Mean nearest-neighbour distance and density of selected crystals that contain copper

Below are 8 crystals that contain copper with their mean nearest-neighbour distance and density. The values come from PBE calculations in CP2K. Unlike the other columns, the mean atomic mass comes directly from the formula.

| crystal | structure | mean nearest-neighbour distance (Å) | mean atomic mass (u) | density (g/cm³) |
|---|---|---|---|---|
| Mg2CuGe | F-43m | 2.8467 | 46.20 | 4.319 |
| CuAgRu2 | P2/m | 2.6894 | 93.39 | 10.735 |
| Al2CuAg | R3m | 2.6693 | 56.34 | 5.970 |
| Al3Cu | R-3m | 2.6647 | 36.12 | 3.947 |
| TaGaNi3Cu3 | Pmmm | 2.5303 | 77.17 | 10.160 |
| Cu2GeSe3 | Imm2 | 2.4336 | 72.77 | 5.303 |
| CuSn5O6 | Cm | 2.1442 | 62.76 | 5.330 |
| Cr3CuC | Pm-3m | 2.0698 | 46.31 | 6.882 |

The density and the mean atomic mass tend to rise together. Cr3CuC and Cu2GeSe3 go against this: Cr3CuC has the higher density (6.882 g/cm³ against 5.303 g/cm³), yet its mean atomic mass is lower (46.31 u against 72.77 u). Cu2GeSe3 has heavier atoms than Cr3CuC, yet it is less dense. The reason is the volume per atom, which is 22.786 Å³ for Cu2GeSe3 and only 11.174 Å³ for Cr3CuC.